# Computed density and mean nearest-neighbour distance of crystals that contain tellurium

The density and mean nearest-neighbour distance given here for 13 crystals that contain tellurium were obtained by calculation, using CHGNet 0.3.0+D3(BJ) as implemented in the chgnet package. The mean atomic mass needs no calculation. It is given by the formula of each crystal.

| crystal | structure | density (g/cm³) | mean atomic mass (u) | mean nearest-neighbour distance (Å) |
|---|---|---|---|---|
| Bi2TeI | R-3m | 7.796 | 168 | 3.12 |
| MnBi2Te4 | R-3m | 7.729 | 140 | 2.95 |
| Y2TeO2 | I4/mmm | 5.986 | 67 | 2.47 |
| MnBi2Te2Se2 | R-3m | 7.614 | 127 | 2.87 |
| ZnTe | P6_222 | 6.286 | 96 | 2.68 |
| WTeSe | P6_3mc | 9.721 | 130 | 2.61 |
| HfSn3Te8 | P-3m1 | 7.161 | 130 | 2.92 |
| ZnCoTe2 | P-4m2 | 6.431 | 95 | 2.47 |
| MoTeSe | P6_3mc | 7.681 | 101 | 2.61 |
| Sb2Te2Se | R-3m | 6.449 | 116 | 2.98 |
| BeTe | zinc blende | 5.216 | 68 | 2.42 |
| Cd2TeS | P-4m2 | 5.357 | 96 | 2.63 |
| MgTe | rock salt | 4.983 | 76 | 2.94 |

Of all crystals in the table, WTeSe has the highest density (9.721 g/cm³) and MgTe the lowest (4.983 g/cm³). The density and the mean atomic mass tend to go together in this table: a higher density usually comes with a higher mean atomic mass. Not every pair follows the trend. Y2TeO2, whose density is higher than that of MgTe (5.986 g/cm³ versus 4.983 g/cm³), has a mean atomic mass of 67 u, which is lower than the 76 u found for MgTe. The lower density of MgTe comes from the space its atoms take up. The volume per atom is 25.31 Å³, against 18.72 Å³ for Y2TeO2, which more than offsets the heavier atoms. A further exception is MoTeSe compared with HfSn3Te8: MoTeSe has the higher density (7.681 g/cm³ against 7.161 g/cm³), yet its mean atomic mass of 101 u is lower than the 130 u found for HfSn3Te8. Although the atoms of HfSn3Te8 are heavier, HfSn3Te8 has the lower density. This is because each atom occupies more space: 30.06 Å³, compared with 21.80 Å³ in MoTeSe. The density hardly separates Bi2TeI (7.796 g/cm³) from MoTeSe (7.681 g/cm³), whereas the mean atomic mass does: 168 u for Bi2TeI and 101 u for MoTeSe. The 4 crystals that contain selenium have a mean density of 7.866 g/cm³, and the others one of 6.327 g/cm³.